### Crystals of space group R3: elastic constant C12, Debye temperature and elastic constant C33

PBEsol calculations in the unnamed code gave the elastic constant C12, Debye temperature and elastic constant C33 listed here for 13 crystals of space group R3. Mean atomic mass comes from the formula, not from the calculations.

\begin{tabular}{lrrrr}
\hline
crystal & C12 (GPa) & mean atomic mass (u) & elastic Debye temperature (K) & C33 (GPa) \\
\hline
Ir4SiGe3 & 195.0 & 126.9 & 291 & 337 \\
Ru4SiGe3 & 141.7 & 81.3 & 426 & 378 \\
Ru4Si3Sn & 154.7 & 75.9 & 451 & 342 \\
Mg2TiGeSe6 & 63.3 & 64.3 & 238 & 87 \\
MgHf2ZnO6 & 150.9 & 54.3 & 414 & 226 \\
SrZnSn2O6 & 124.5 & 48.6 & 378 & 145 \\
ScIn3O6 & 152.4 & 48.5 & 462 & 221 \\
GeSb2O6 & 68.2 & 45.8 & 342 & 222 \\
HfTiZn2O6 & 165.6 & 45.3 & 504 & 274 \\
Zr3Si3N8 & 118.5 & 33.6 & 570 & 349 \\
Sc2AlInO6 & 164.6 & 32.8 & 609 & 266 \\
ScAlGa2O6 & 173.3 & 30.7 & 663 & 315 \\
Li7TaO6 & 61.5 & 23.3 & 597 & 183 \\
\hline
\end{tabular}

Crystals with a higher mean atomic mass mostly have a lower Debye temperature. Compare Ru4Si3Sn and GeSb2O6: the mean atomic mass is 75.9 u against 45.8 u, so higher for Ru4Si3Sn, but the Debye temperature of Ru4Si3Sn, 451 K, is higher than the 342 K of GeSb2O6. Ru4SiGe3 and Mg2TiGeSe6 likewise run against the trend, since the mean atomic mass of Ru4SiGe3 is higher, 81.3 u compared with 64.3 u, while its Debye temperature is higher, 426 K compared with 238 K. At the extremes of Debye temperature stand ScAlGa2O6 with 663 K and Mg2TiGeSe6 with 238 K. The 4 crystals that contain germanium have a mean Debye temperature of 324 K, the others one of 516 K.